This log entry collects the formation energy, volume per atom and band gap of 8 crystals that contain yttrium, calculated at the MS-B86bl level in VASP 6.6.1.

```json
[
  {"crystal": "YGe (Cmcm)", "formation energy (eV/atom)": -0.9515, "volume per atom (Å³)": 22.725, "band gap (eV)": 0.000},
  {"crystal": "Y6Al2C (Fm-3m)", "formation energy (eV/atom)": -0.3622, "volume per atom (Å³)": 25.741, "band gap (eV)": 0.000},
  {"crystal": "Y6Al2N (Fm-3m)", "formation energy (eV/atom)": -0.5582, "volume per atom (Å³)": 24.948, "band gap (eV)": 0.000},
  {"crystal": "Y6Al2O (Fm-3m)", "formation energy (eV/atom)": -0.7894, "volume per atom (Å³)": 24.688, "band gap (eV)": 0.000},
  {"crystal": "YInCO (P6_3mc)", "formation energy (eV/atom)": -1.1094, "volume per atom (Å³)": 15.920, "band gap (eV)": 1.247},
  {"crystal": "YScCO (P6_3mc)", "formation energy (eV/atom)": -1.8092, "volume per atom (Å³)": 15.701, "band gap (eV)": 1.541},
  {"crystal": "YAlCO (P6_3mc)", "formation energy (eV/atom)": -1.6622, "volume per atom (Å³)": 13.557, "band gap (eV)": 1.599},
  {"crystal": "YGaCO (P6_3mc)", "formation energy (eV/atom)": -1.3227, "volume per atom (Å³)": 13.842, "band gap (eV)": 1.824}
]
```

Replacing one element by the next one down its group does not shift the band gap consistently: YAlCO 1.599 eV, YGaCO 1.824 eV, YInCO 1.247 eV. Set side by side, volume per atom and band gap mostly run against each other, a larger volume per atom going with a smaller band gap. Compared with YAlCO, YGaCO has a larger volume per atom, 13.842 Å³ against 13.557 Å³, and nevertheless a larger band gap, 1.824 eV against 1.599 eV. Those that contain oxygen, 5 in number, average a band gap of 1.242 eV. For the other crystals the mean is 0.000 eV.